This table gathers calculated values of the volume per atom, minimum direct gap and density for 11 crystals of four elements. All of them come from rVV10 calculations run in the unnamed code.

| crystal | volume per atom (Å³) | minimum direct gap (eV) | density (g/cm³) |
|---|---|---|---|
| H4SeCN2 (P2_1/c) | 12.7 | 3.3 | 2.01 |
| Ba3Ti2SnO9 (Cmm2) | 13.8 | 2.4 | 6.17 |
| Ba3ZrTi2O9 (Cmm2) | 14.0 | 2.4 | 5.87 |
| FeSn2C6N6 (P-3) | 15.8 | 3.3 | 3.15 |
| CdGePb2O4 (I4mm) | 18.5 | 0.8 | 7.43 |
| CsCaLiF4 (P4/mmm) | 19.9 | 4.1 | 3.05 |
| WMoTe2S2 (P3m1) | 22.4 | 1.2 | 7.41 |
| ScInGeS4 (R3m) | 22.7 | 1.0 | 3.77 |
| Ge4Sn4Te9S3 (P1) | 32.4 | 0.4 | 5.15 |
| SnBiSbTe4 (R3m) | 34.8 | 0.2 | 6.55 |
| InBiI2Br4 (P1) | 36.2 | 1.9 | 5.15 |

In general, a larger minimum direct gap goes along with a lower density in these crystals, with some exceptions. The comparison between Ba3Ti2SnO9 and ScInGeS4 departs from this pattern, since Ba3Ti2SnO9 has the larger minimum direct gap, 2.4 eV against 1.0 eV, while its density is higher, 6.17 g/cm³ against 3.77 g/cm³.